Crystals that contain zirconium: electron mean free path at 300 K and basal-plane phonon-limited resistivity at 300 K

I calculated the electron mean free path at 300 K and basal-plane phonon-limited resistivity at 300 K of 12 crystals that contain zirconium with r2SCAN in the unnamed plane-wave code, and the table below lists the results.

```
crystal,structure,electron mean free path at 300 K (nm),basal-plane phonon-limited resistivity at 300 K (μΩ cm)
ZrInN2,P4/nmm,12.95,26.71
ZrVN,P4/nmm,10.23,12.40
Zr2CN,P4/mmm,8.50,15.39
ZrCuGe2,P4/nmm,6.64,19.83
Zr2InN,P6_3/mmc,6.45,29.36
ZrNiGe2,P4/nmm,5.69,23.55
Zr4AlSiN2,P-6m2,4.59,29.77
ZrNbN2,P-6m2,4.52,46.91
ZrHfNb2N4,P3m1,4.35,76.48
ZrTaVN3,P-6,4.24,62.02
ZrTi3N4,I4/mmm,2.99,23.12
Zr4CN2,I-4m2,2.54,53.82
```

I get the shortest electron mean free path at 300 K for Zr4CN2 (2.54 nm) and the longest electron mean free path at 300 K for ZrInN2 (12.95 nm). Crystals with a longer electron mean free path at 300 K mostly have a lower basal-plane phonon-limited resistivity at 300 K, though not in every case. Compare Zr4AlSiN2 and ZrTi3N4. The electron mean free path at 300 K of Zr4AlSiN2 is longer (4.59 nm against 2.99 nm), and still its basal-plane phonon-limited resistivity at 300 K is higher (29.77 μΩ cm against 23.12 μΩ cm).